### Computed work function and surface energy of films that contain palladium

Below are work function and surface energy of 14 films that contain palladium. They come from PBE calculations run in GPAW 26.7.0.

| crystal | crystal structure | film | work function (eV) | surface energy (J/m²) |
|---|---|---|---|---|
| PdPt(101) | P4/mmm | 4.6 Å | 5.4 | 1.45 |
| Pd2Rh(100) | C2/m | 6.7 Å | 5.2 | 1.74 |
| AuPd(11-20) | R-3m | 5.7 Å | 5.1 | 1.26 |
| NiPdSi2(100) | P2_1 | 13.6 Å | 4.8 | 0.80 |
| Fe3Pd(010) | Cmmm | 4.2 Å | 4.8 | 1.81 |
| PdPtSi2(100) | Pmn2_1 | 5.4 Å | 4.7 | 1.35 |
| PdTe(11-20) | NiAs type | 6.3 Å | 4.6 | 0.44 |
| PdTe2(001) | Pa-3 | 13.3 Å | 4.6 | 0.24 |
| PdGe(010) | Pnma | 5.4 Å | 4.4 | 1.01 |
| TiAlPdAs(100) | Pmn2_1 | 5.4 Å | 4.4 | 1.17 |
| PdBi2(100) | I4/mmm | 8.4 Å | 4.2 | 0.51 |
| AuPdSn2(10-10) | P-3m1 | 11.0 Å | 4.2 | 0.69 |
| PdPb2(101) | I4/mcm | 4.5 Å | 4.0 | 0.48 |
| PdBiSb(110) | P-1 | 9.4 Å | 3.8 | 0.48 |

The surface energy ranges from 0.24 J/m² for PdTe2(001) to 1.81 J/m² for Fe3Pd(010). The surface energy and the work function tend to rise together. PdBi2(100) and PdTe2(001) go against the tendency. The surface energy is higher for PdBi2(100), at 0.51 J/m² against 0.24 J/m². Its work function is still smaller, at 4.2 eV against 4.6 eV.